In this example we computed the mean nearest-neighbour distance, minimum direct gap and density of 15 crystals that contain oxygen. Every calculation used PBEsol+D3(BJ) and was run in GPAW.

| crystal | structure | mean nearest-neighbour distance (Å) | minimum direct gap (eV) | density (g/cm³) |
|---|---|---|---|---|
| SiO2 | Fd-3m | 1.616 | 5.5 | 1.92 |
| CO2 | Fd-3m | 1.366 | 4.0 | 2.33 |
| SiO2 | P6_222 | 1.622 | 5.7 | 2.39 |
| GeO2 | Fd-3m | 1.733 | 2.5 | 2.71 |
| SnO2 | Fd-3m | 1.907 | 1.7 | 2.93 |
| BeO | rock salt | 1.808 | 8.7 | 3.51 |
| AlHO2 | Pmn2_1 | 1.359 | 6.1 | 3.58 |
| MgZnO2 | R3m | 1.957 | 1.6 | 4.34 |
| AlCuO2 | P6_3/mmc | 1.868 | 2.5 | 5.18 |
| ZnO | wurtzite | 1.958 | 0.7 | 5.83 |
| GaCuO2 | R-3m | 1.883 | 1.6 | 6.26 |
| Cu2O | Pn-3m | 1.824 | 0.6 | 6.36 |
| La2O3 | P-3m1 | 2.407 | 3.9 | 6.93 |
| GaInO3 | R-3 | 1.999 | 2.0 | 6.94 |
| ZnO | rock salt | 2.118 | 2.5 | 7.11 |

Looking down the density column, we found the largest value for ZnO (rock salt) (7.11 g/cm³) and the smallest for SiO2 (Fd-3m) (1.92 g/cm³). The density and the mean nearest-neighbour distance tended to move together. Crystals whose density was higher mostly had a mean nearest-neighbour distance that was larger. The trend breaks for Cu2O and MgZnO2. Although the density of Cu2O is higher (6.36 g/cm³, compared with 4.34 g/cm³ for MgZnO2), the mean nearest-neighbour distance of Cu2O is smaller (1.824 Å, compared with 1.957 Å). We split the table into two groups. The 3 crystals that contain copper had a mean density of 5.93 g/cm³, and the rest had a mean of 4.21 g/cm³. A close look at BeO and AlHO2 was useful. Their density was almost equal, 3.51 g/cm³ and 3.58 g/cm³, yet the mean nearest-neighbour distance was 1.808 Å for BeO and 1.359 Å for AlHO2.